For 14 point defects in crystals that contain tin we calculated the distance to the site's neighbours and change in volume per atom with PET-OMat-S, using UPET. The results are collected in the table below.

| crystal | crystal structure | defect | mean distance to neighbours (Å) | change in volume (%) |
|---|---|---|---|---|
| Si3Sn | R3m | B-doped, cell of 32 atoms | 2.237 | −2.6 |
| ZnSnP2 | I-42d | Pb-doped, cell of 40 atoms | 2.628 | 0.6 |
| Sn3N4 | Fd-3m | Ce-doped, cell of 28 atoms | 2.331 | 2.4 |
| SiSn3C4 | P-43m | Ga-doped, cell of 32 atoms | 2.090 | −1.3 |
| SnC | I-4m2 | In-doped, −1.5% biaxial strain in the (001) plane, cell of 32 atoms | 2.227 | 0.4 |
| Si6SnC | P-42m | 16.7% In | 2.599 | 7.2 |
| NiAuSn6Bi2 | C2 | 16.7% In | 3.103 | −0.7 |
| GeSn2N4 | Pm | S-doped, cell of 28 atoms | 2.452 | 4.1 |
| Nb2SnC | P6_3/mmc | 25% Sb | 3.096 | 0.2 |
| SnS2 | Fd-3m | Li-doped, cell of 24 atoms | 2.641 | 1.6 |
| Si4Sn | I-4m2 | 12.5% Co | 2.355 | −3.4 |
| GeSnTeSe | Pmm2 | 12.5% Cu, −0.75% biaxial strain in the (001) plane | 2.670 | −0.4 |
| HfSn3O8 | Pmmm | P-doped, cell of 24 atoms | 2.424 | 5.6 |
| TiNiSn | half-Heusler | Zr-doped, cell of 24 atoms | 2.620 | 1.3 |

At 7.2 %, the change in volume per atom of Si6SnC with 16.7% In is the largest in the set. The smallest value, −3.4 %, belongs to Si4Sn with 12.5% Co. The data show no consistent trend linking the distance to the site's neighbours to the change in volume per atom.